We calculated the mean nearest-neighbour distance, transverse speed of sound and elastic constant C44 of 16 crystals of space group P-3m1 that contain tellurium with PBEsol, running the calculations in VASP. The table gathers the results. Note the difference in origin: the mean atomic mass follows from the formula, not from the calculations.

| crystal | mean nearest-neighbour distance (Å) | transverse speed of sound (km/s) | C44 (GPa) | mean atomic mass (u) |
|---|---|---|---|---|
| Ca2MgTe3 | 3.06 | 2.368 | 31 | 81.2 |
| Ge2PbTe3 | 3.01 | 2.307 | 58 | 122.5 |
| Sr2CaTe3 | 3.24 | 2.176 | 31 | 99.7 |
| Sn3Te2S | 3.02 | 2.193 | 51 | 107.2 |
| MgZn2Te3 | 2.86 | 1.972 | 29 | 89.6 |
| ZnPb2Te2S | 2.91 | 1.508 | 21 | 127.8 |
| LiSbTe2 | 2.99 | 1.914 | 24 | 96.0 |
| Pb3TeSe2 | 3.08 | 1.862 | 47 | 151.2 |
| Sn3TeSe2 | 3.01 | 2.191 | 50 | 106.9 |
| PdPtTe4 | 2.70 | 1.897 | 32 | 135.3 |
| ZnPb2Te3 | 3.04 | 1.373 | 21 | 143.8 |
| Hf2TeN2 | 2.31 | 2.687 | 86 | 102.5 |
| CdPb2Te2S | 2.98 | 1.641 | 25 | 135.7 |
| ZnCoTe2 | 2.62 | 1.974 | 39 | 94.9 |
| In3Te2S | 2.93 | 1.434 | 16 | 105.3 |
| PdPtTe2 | 2.78 | 1.438 | 19 | 139.2 |

As a rough rule, crystals with a higher elastic constant C44 also tend to have a higher transverse speed of sound. The trend breaks for Pb3TeSe2 and Ca2MgTe3: Pb3TeSe2 has a higher elastic constant C44 (47 GPa, against 31 GPa for Ca2MgTe3), but the transverse speed of sound of Pb3TeSe2 is lower, at 1.862 km/s against 2.368 km/s.